**Table of volume per atom and minimum direct gap for crystals with the rock-salt structure**

For 9 crystals with the rock-salt structure, the volume per atom and minimum direct gap were calculated with rev-vdW-DF2 in Quantum ESPRESSO and are given in the table.

\begin{tabular}{lrr}
\hline
crystal & volume per atom (Å³) & minimum direct gap (eV) \\
\hline
GeTe & 26.793 & 0.31 \\
PbSe & 29.335 & 0.35 \\
PbTe & 34.705 & 0.80 \\
NaI & 33.571 & 3.61 \\
NaBr & 26.520 & 4.09 \\
NaCl & 22.350 & 5.01 \\
BN & 5.383 & 5.90 \\
NaF & 12.748 & 6.11 \\
LiCl & 16.655 & 6.37 \\
\hline
\end{tabular}

Among these crystals, the volume per atom is largest for PbTe (34.705 Å³) and smallest for BN (5.383 Å³). The volume per atom tends to fall as the minimum direct gap rises across the table.

The tendency does not hold for PbTe and GeTe. Although PbTe has a larger minimum direct gap, 0.80 eV against 0.31 eV, its volume per atom of 34.705 Å³ is larger than the 26.793 Å³ of GeTe. The volume per atom grows steadily along NaF 12.748 Å³, NaCl 22.350 Å³, NaBr 26.520 Å³, NaI 33.571 Å³, where one element moves down its group.